Maximum atomic spin moment, work function, density of states near the Fermi level and surface energy calculated for films with (010) faces

Using GPAW, we computed the maximum atomic spin moment, work function, density of states near the Fermi level and surface energy of 6 films with (010) faces at the PBE level. The results are listed in the table.

| crystal | crystal structure | film | max. spin moment of an atom (μB) | work function (eV) | DOS within 0.2 eV of the Fermi level (states/eV per atom) | surface energy (J/m²) |
|---|---|---|---|---|---|---|
| CrFeTe2(010) | Imm2 | 17.1 Å | 3.4 | 4.58 | 0.8 | 0.634 |
| FeCo2Pt3(010) | C2/m | 3.8 Å | 3.1 | 5.05 | 1.1 | 2.056 |
| FeCo(010) | P2_1/m | 4.0 Å | 2.7 | 4.75 | 0.9 | 2.263 |
| Fe3Co(010) | Cmmm | 8.1 Å | 2.7 | 4.83 | 0.9 | 2.369 |
| Co9Cu(010) | Amm2 | 12.5 Å | 1.9 | 4.47 | 0.9 | 2.548 |
| FeCoB(010) | Ima2 | 7.6 Å | 2.6 | 3.83 | 0.9 | 3.077 |

- The surface energy and the maximum atomic spin moment are inversely correlated: where the surface energy is higher, the maximum atomic spin moment is usually smaller.
- Comparing FeCoB(010) and Co9Cu(010) shows a deviation from this behaviour, since FeCoB(010) combines a higher surface energy (3.077 J/m² against 2.548 J/m²) with a maximum atomic spin moment that is larger (2.6 μB against 1.9 μB).
- The surface energy ranges from 0.634 J/m² for CrFeTe2(010) to 3.077 J/m² for FeCoB(010).